Results for crystals that contain nitrogen: band gaps

This table collects calculated band gaps for 12 crystals that contain nitrogen. The calculations used HSE06@PBE and were carried out in GPAW. All structures had previously been relaxed with r2SCAN. Mean atomic masses are taken from the chemical formulas, not from the calculations.

| crystal | structure | mean atomic mass (u) | band gap (eV) |
|---|---|---|---|
| AlGaB2N4 | Cm | 21.8 | 5.5 |
| Mg5ZnAl4N8 | P1 | 22.6 | 3.7 |
| GaN | wurtzite | 41.9 | 3.2 |
| Zr3N4 | Fd-3m | 47.1 | 1.8 |
| YAlBN3 | P3m1 | 28.1 | 2.8 |
| Li2HN | R3m | 7.2 | 4.0 |
| InAlN2 | C2/m | 42.5 | 2.7 |
| AlIn4BN6 | P3m1 | 48.4 | 1.1 |
| Ga3InN4 | P3m1 | 47.5 | 1.8 |
| Y2GaInN4 | Pm | 52.3 | 1.5 |
| KTeCN | Pbcm | 48.2 | 3.7 |
| Mg4Si2GeSnN8 | P1 | 28.5 | 4.1 |

The band gap ranges from 1.1 eV for AlIn4BN6 to 5.5 eV for AlGaB2N4. The band gap mostly decreases as the mean atomic mass increases, with some exceptions. Compare KTeCN and InAlN2: the mean atomic mass is 48.2 u for KTeCN and 42.5 u for InAlN2, so KTeCN has the higher mean atomic mass. Its band gap is nevertheless larger, at 3.7 eV against 2.7 eV. A mean band gap of 1.8 eV is found for the 4 crystals that contain indium. The other crystals average 3.6 eV. Despite a similar mean atomic mass of 47.5 u for Ga3InN4 and 48.2 u for KTeCN, the two differ in band gap: 1.8 eV against 3.7 eV.